This table covers 8 crystals of space group F-43m that contain iridium. Their density and lattice parameter a were calculated with PBEsol using GPAW 26.7.0. Such calculations leave open whether every crystal here can be made. Several are known only on paper.

```
crystal   density (g/cm³)  a (Å)
CaZrIr4              14.8   7.40
TiTaIrMo             13.9   6.27
TiIrWMo              14.4   6.21
TiVIrMo              11.3   6.10
TiAlIrRu             11.1   6.04
Li2GaIr               8.7   5.95
AlCoCuIr             11.5   5.82
LiBeCuIr             10.6   5.55
```

In most cases, a crystal whose density is higher also has a larger lattice parameter a. Against the trend, AlCoCuIr combines a higher density than TiAlIrRu (11.5 g/cm³ versus 11.1 g/cm³) with a smaller lattice parameter a (5.82 Å versus 6.04 Å). Between LiBeCuIr, at 5.55 Å, and CaZrIr4, at 7.40 Å, lie all other lattice parameters a of the table.